## Band gap and elastic constant C44 of crystals that contain phosphorus

This table collects band gap and elastic constant C44 for 6 crystals that contain phosphorus, each calculated with revPBE+D3(BJ) in CP2K 2026.2.

| crystal | structure | band gap (eV) | C44 (GPa) |
|---|---|---|---|
| In2SbP | R3m | 0.00 | 20.0 |
| AlP | rock salt | 0.00 | 49.1 |
| Al2AsP | R3m | 1.41 | 40.5 |
| ZnSnP2 | I-42d | 1.05 | 52.6 |
| ZnGeP2 | I-42d | 1.31 | 69.1 |
| Al3As2P | P3m1 | 1.46 | 39.5 |

Sorting the table by band gap leaves the elastic constant C44 without any clear pattern. At the top of the range in elastic constant C44 stands ZnGeP2 with 69.1 GPa. At the bottom stands In2SbP with 20.0 GPa.